### Results for crystals that contain zirconium: shear modulus and volume per atom

Using UPET at the PET-OMat-S level, we calculated the shear modulus and volume per atom of 12 crystals that contain zirconium. The table summarizes the results.

| crystal | shear modulus (GPa) | volume per atom (Å³) |
|---|---|---|
| ZrB (rock salt) | 54.50 | 14.754 |
| ZrHfSi3 (Cc) | 55.51 | 16.538 |
| ZrHfAs3Se (P4mm) | 58.43 | 19.500 |
| ZrMn2Ru4Mo (R-3m) | 71.95 | 15.028 |
| Zr2SiGeS2 (P-4m2) | 84.76 | 17.509 |
| Ba2ZrHfO6 (P4/mmm) | 95.85 | 15.008 |
| Zr3VN4 (Cmmm) | 126.21 | 11.424 |
| ZrHf3CN3 (R3m) | 146.78 | 12.018 |
| Zr2NbCN2 (Immm) | 146.83 | 11.990 |
| Zr5C2N3 (C2/m) | 152.46 | 12.509 |
| ZrWN2 (Imm2) | 193.57 | 11.217 |
| Zr2NbMoB8 (Pmmm) | 199.71 | 9.656 |

- ZrHfAs3Se has the largest volume per atom in the table at 19.500 Å³, while Zr2NbMoB8 has the smallest at 9.656 Å³.
- In most cases, the shear modulus is lower where the volume per atom is larger.
- The trend does not hold for Zr2SiGeS2 and ZrB. Although the volume per atom of Zr2SiGeS2 is larger (17.509 Å³ versus 14.754 Å³), its shear modulus, 84.76 GPa, is higher than that of ZrB, 54.50 GPa.
- With similar volumes per atom of 11.424 Å³ and 11.217 Å³, Zr3VN4 and ZrWN2 still differ markedly in shear modulus: 126.21 GPa against 193.57 GPa.